### Point defects in crystals that contain oxygen, calculated maximum atomic spin moment and gap between filled and empty levels

Calculated with HSE06 in VASP: maximum atomic spin moment and gap between filled and empty levels for 15 point defects in crystals that contain oxygen. Structures were relaxed beforehand with PBEsol.

| crystal | crystal structure | defect | max. spin moment of an atom (μB) | gap between filled and empty levels (eV) |
|---|---|---|---|---|
| Mg2ZnO3 | Immm | Zn vacancy, +1.5% biaxial strain in the (001) plane, cell of 29 atoms | 0.294 | 0.32 |
| Rb2KTaO8 | I-42m | Rb vacancy, cell of 23 atoms | 0.127 | 0.00 |
| AlGaIn2O4 | P-3m1 | Ga vacancy, cell of 31 atoms | 0.320 | 0.00 |
| HfTiO4 | Pc | Ti vacancy, cell of 23 atoms | 0.729 | 0.96 |
| MgZnO2 | R-3m | Zn vacancy, −3% biaxial strain in the (0001) plane, cell of 27 atoms | 0.166 | 0.00 |
| ZrTi2Pb3O9 | P4mm | Pb vacancy (site 3 of 3), cell of 29 atoms | 0.000 | 0.00 |
| Sr2ZrTiO6 | I4/m | 16.7% F | 0.830 | 1.29 |
| AlCuO2 | P6_3/mmc | Cu-on-Al antisite, cell of 32 atoms | 0.945 | 0.68 |
| ScTaO4 | Pc | Ta vacancy, cell of 23 atoms | 0.824 | 2.20 |
| Al2CoO4 | spinel | Co-on-Al antisite, cell of 28 atoms | 2.678 | 3.45 |
| La2Ti2SiO9 | C2/m | La vacancy (7-fold site), cell of 27 atoms | 0.691 | 0.00 |
| Ba2SrTi3O9 | Amm2 | Ba vacancy, cell of 29 atoms | 0.416 | 0.00 |
| Mg2SiO4 | Imma | Mg vacancy (site 2 of 3), cell of 27 atoms | 0.711 | 0.36 |
| MgZn4CdO6 | Cm | N-doped, cell of 24 atoms | 0.408 | 0.00 |
| La2TiZnO6 | R-3 | Hf-doped, cell of 30 atoms | 0.760 | 0.26 |

On the whole, gap between filled and empty levels follows maximum atomic spin moment: the larger the maximum atomic spin moment, the larger the gap between filled and empty levels, with exceptions. Compare the La vacancy in La2Ti2SiO9 and the Zn vacancy in Mg2ZnO3. The La vacancy in La2Ti2SiO9 has a larger maximum atomic spin moment (0.691 μB vs 0.294 μB), but its gap between filled and empty levels is smaller: 0.00 eV vs 0.32 eV. For the 3 crystals that contain aluminium, mean gap between filled and empty levels is 1.38 eV. For all others it is 0.45 eV.